Basal-plane phonon-limited resistivity at 300 K, Drude plasma energy and product of resistivity and mean free path across crystals of space group P6/mmm

Here are the basal-plane phonon-limited resistivity at 300 K, Drude plasma energy and product of resistivity and mean free path of 8 crystals of space group P6/mmm, as obtained from r2SCAN calculations with the unnamed code. The mean atomic mass follows from the formula alone and was not computed.

```
crystal	basal-plane phonon-limited resistivity at 300 K (μΩ cm)	mean atomic mass (u)	Drude plasma energy (eV)	resistivity × mean free path (×10⁻¹⁶ Ω m²)
Hf	34.94	178.49	3.5	17.456
SrGa2Pt3	34.19	135.38	5.8	15.774
InNi3Sn2	18.88	88.05	4.5	16.984
In2Ni3Sn	18.56	87.40	5.1	11.876
LaCu2	16.85	88.67	5.3	11.351
Ni3AuSn2	15.10	101.74	4.7	15.048
LuB2	10.14	65.53	5.9	10.889
NbB2	9.84	38.18	8.6	6.040
```

There is a tendency for the product of resistivity and mean free path to be larger where the basal-plane phonon-limited resistivity at 300 K is higher. SrGa2Pt3 and InNi3Sn2 go against this: the basal-plane phonon-limited resistivity at 300 K of SrGa2Pt3 is higher (34.19 μΩ cm against 18.88 μΩ cm), yet its product of resistivity and mean free path is smaller (15.774 ×10⁻¹⁶ Ω m² against 16.984 ×10⁻¹⁶ Ω m²). Compare InNi3Sn2 and In2Ni3Sn: almost equal in basal-plane phonon-limited resistivity at 300 K (18.88 μΩ cm vs. 18.56 μΩ cm), yet the product of resistivity and mean free path differs clearly (16.984 ×10⁻¹⁶ Ω m² vs. 11.876 ×10⁻¹⁶ Ω m²).